# Calculated mean nearest-neighbour distance and density of crystals that contain lanthanum

To get a feel for how such data can be read, we start from a table of 13 crystals that contain lanthanum. Their mean nearest-neighbour distance and density were calculated with PBEsol in VASP. The mean atomic mass is listed only for comparison, since it can be found from the formula without any calculation.

| crystal | mean nearest-neighbour distance (Å) | mean atomic mass (u) | density (g/cm³) |
|---|---|---|---|
| LaScTi2O6 (Cm) | 2.011 | 37.56 | 5.22 |
| NaLa2FeO6 (R-3) | 1.987 | 45.26 | 6.21 |
| La2YTiO6 (P3m1) | 2.229 | 51.06 | 6.17 |
| LaIn2SbO6 (P-3m1) | 2.167 | 58.63 | 6.48 |
| CaLa2HfO6 (P2_1/c) | 2.152 | 59.24 | 6.94 |
| LaYHf2O7 (Imma) | 2.118 | 63.34 | 7.90 |
| La4LuYO9 (Cm) | 2.296 | 64.23 | 7.13 |
| LaBrCl2 (Pm) | 2.950 | 72.43 | 4.43 |
| KLaHf2S6 (P4/mmm) | 2.638 | 72.73 | 5.14 |
| La2AgSi2Pb (Imm2) | 2.734 | 108.18 | 7.35 |
| La2TeS (P4/mmm) | 3.066 | 109.37 | 6.29 |
| La3Rh3Sn2Sb (Amm2) | 2.884 | 120.52 | 9.01 |
| La3Rh3SnSb2 (Amm2) | 2.885 | 120.85 | 9.04 |

If we sort the table by mean nearest-neighbour distance, La2TeS comes out on top with 3.066 Å, and NaLa2FeO6 sits at the bottom with 1.987 Å. The mean atomic mass and the mean nearest-neighbour distance generally go up together here: where the mean atomic mass is higher, the mean nearest-neighbour distance is usually larger too. An exception can be found in LaYHf2O7 and La2YTiO6. With 63.34 u, LaYHf2O7 has a higher mean atomic mass than La2YTiO6 with 51.06 u, yet its mean nearest-neighbour distance (2.118 Å) is smaller than the mean nearest-neighbour distance of La2YTiO6 (2.229 Å). We see the same kind of exception when we compare La2AgSi2Pb with LaBrCl2. The mean atomic mass of La2AgSi2Pb is higher, 108.18 u rather than 72.43 u, but its mean nearest-neighbour distance is smaller, with 2.734 Å for La2AgSi2Pb and 2.950 Å for LaBrCl2.